Calculated maximum gap near the Fermi level, change in volume per atom and distance to the site's neighbours for 8 point defects in crystals that contain silicon follow. Method: r2SCAN, program: unnamed code.

```
crystal,crystal structure,defect,max. gap near the Fermi level (eV),change in volume (%),mean distance to neighbours (Å)
Ca3SiO,Imma,12.5% S,0.52,4.447,2.5880
ZnCu2SiS4,Pmn2_1,"Se-doped, cell of 32 atoms",1.71,1.060,2.3826
Cu2HgSiTe4,I-42m,"In-doped, cell of 40 atoms",0.31,1.335,2.7814
SiC,P6_3mc,3.12% In,1.55,1.569,2.1178
Si3GeSn2N8,Pm,"Hf-doped, cell of 28 atoms",2.56,0.370,1.9957
SiGe,R3m,"Al-doped, +0.5% biaxial strain in the (0001) plane, cell of 32 atoms",0.63,0.341,2.4400
Si3N4,P6_3/m,"O-doped, cell of 42 atoms",4.73,0.382,1.7982
ZnGa2SiAs4,I-42m,"In-doped, cell of 40 atoms",1.24,1.171,2.5984
```

The largest distance to the site's neighbours in the table belongs to In-doped Cu2HgSiTe4 (2.7814 Å), the smallest to O-doped Si3N4 (1.7982 Å). A larger maximum gap near the Fermi level generally goes with a smaller distance to the site's neighbours, though not in every case. Se-doped ZnCu2SiS4 and SiC with 3.12% In break the pattern. Maximum gap near the Fermi level: 1.71 eV for Se-doped ZnCu2SiS4, 1.55 eV for SiC with 3.12% In. Distance to the site's neighbours: 2.3826 Å for Se-doped ZnCu2SiS4, 2.1178 Å for SiC with 3.12% In, so the distance to the site's neighbours of Se-doped ZnCu2SiS4 is larger.